In this table, 8 films with (010) faces appear with their ionisation energy, electron affinity and mean nearest-neighbour distance. None of the numbers were measured. All were calculated with r2SCAN in the unnamed plane-wave code.

```
crystal          crystal structure    film  ionisation energy (eV)  electron affinity (eV)  mean nearest-neighbour distance (Å)
SiGeO4(010)                 P2_1/c   6.6 Å                     8.9                   5.077                                 1.75
LaTaO4(010)                   P2/c  17.0 Å                     7.0                   2.631                                 1.99
NbVO5(010)                      Cm   7.4 Å                     7.3                   4.956                                 1.73
MgZn3O4(010)                    Cm   8.1 Å                     6.0                   3.788                                 1.92
In3AsP2(010)                  Imm2  12.6 Å                     5.3                   4.112                                 2.55
Na2In3AgS6(010)               C2/m  17.0 Å                     5.2                   3.538                                 2.59
ZrGeO4(010)                   Cmmm   6.8 Å                     7.8                   5.380                                 1.90
La5As4P(010)                  Immm   9.1 Å                     3.8                   3.638                                 3.03
```

- As a tendency, ionisation energy drops as mean nearest-neighbour distance grows. Entries with a larger mean nearest-neighbour distance generally show a lower ionisation energy.
- Against this tendency, SiGeO4(010) has a larger mean nearest-neighbour distance than NbVO5(010) (1.75 Å against 1.73 Å) but a higher ionisation energy (8.9 eV against 7.3 eV).
- At the top end of the mean nearest-neighbour distance range stands La5As4P(010) with 3.03 Å. The bottom end is NbVO5(010) with 1.73 Å.